# Table of electron affinity, ionisation energy and band gap for films with (110) faces

Calculations with HSE06@PBE, run in GPAW 26.7.0, provide the electron affinity, ionisation energy and band gap of the 7 films with (110) faces below. The crystal structures come from an earlier relaxation with a different method, r2SCAN.

```
crystal,crystal structure,film,electron affinity (eV),ionisation energy (eV),band gap (eV)
SiGe(110),zinc blende,"4.0 Å, H-capped",2.461,5.39,2.931
Ba2YNbO6(110),Fm-3m,8.9 Å,2.671,6.46,3.785
SiO2(110),rutile,8.9 Å,3.415,9.09,5.678
Si2N2O(110),Cmc2_1,18.9 Å,2.380,7.67,5.294
Al2AsP(110),Pmn2_1,13.6 Å,3.573,5.90,2.327
AlAs(110),zinc blende,8.1 Å,3.899,5.79,1.891
MgGeP2(110),I-42d,8.2 Å,4.068,5.84,1.775
```

The band gap and the electron affinity mostly run in opposite directions: a larger band gap usually comes with a smaller electron affinity. SiO2(110) runs against this trend. Its band gap is larger than that of SiGe(110) (5.678 eV against 2.931 eV), yet its electron affinity is larger (3.415 eV against 2.461 eV). The 3 crystals that contain silicon have a mean electron affinity of 2.752 eV, the others a mean of 3.553 eV.